### Calculated density, band gap and mean nearest-neighbour distance for crystals of space group I-4m2 that contain nitrogen

We use VASP 6.6.1 with PBE to calculate the density, band gap and mean nearest-neighbour distance of 6 crystals of space group I-4m2 that contain nitrogen. The table shows the results.

| crystal | density (g/cm³) | band gap (eV) | mean nearest-neighbour distance (Å) |
|---|---|---|---|
| Al2InAs2N | 4.69 | 0.000 | 2.277 |
| Al2InSb2N | 5.11 | 0.000 | 2.399 |
| AlGa2In2N5 | 5.90 | 0.597 | 2.021 |
| Ga3BiN2 | 7.02 | 0.000 | 2.183 |
| Al2InN3 | 4.76 | 1.633 | 1.961 |
| Al2InP2N | 3.73 | 0.269 | 2.220 |

As a rule, the table shows a smaller band gap for crystals whose mean nearest-neighbour distance is larger. The trend breaks for Al2InP2N and Ga3BiN2. Although the mean nearest-neighbour distance of Al2InP2N is larger (2.220 Å, compared with 2.183 Å for Ga3BiN2), the band gap of Al2InP2N is larger (0.269 eV, compared with 0.000 eV).

Measured band gaps are usually larger than those that PBE predicts.